Table of band gaps for crystals that contain tin

The band gaps in the following table are calculated values. They were obtained with PBE in VASP for 7 crystals that contain tin. The column with the mean atomic mass was not calculated in the simulations but taken from the formula of each crystal.

| crystal | band gap (eV) | mean atomic mass (u) |
|---|---|---|
| Hf2SiSnO8 (P2) | 3.58 | 53 |
| Ga4SnO8 (C2/m) | 1.87 | 40 |
| GeSnC2 (P6_3mc) | 1.21 | 54 |
| MgZn2SnO4 (P3m1) | 0.34 | 42 |
| SiGeSn4P8 (Pm) | 0.00 | 59 |
| CaHgSn2 (P4/mmm) | 0.00 | 120 |
| Ge2Sn2C (Cm) | 0.00 | 79 |

If you split the table into the 3 crystals that contain oxygen and the rest, the mean band gap is 1.93 eV for the first group and 0.30 eV for the second. Crystals with a larger band gap tend to have a lower mean atomic mass. One exception is Hf2SiSnO8, whose band gap of 3.58 eV is larger than the 1.87 eV of Ga4SnO8, whilst its mean atomic mass, 53 u, is higher than 40 u.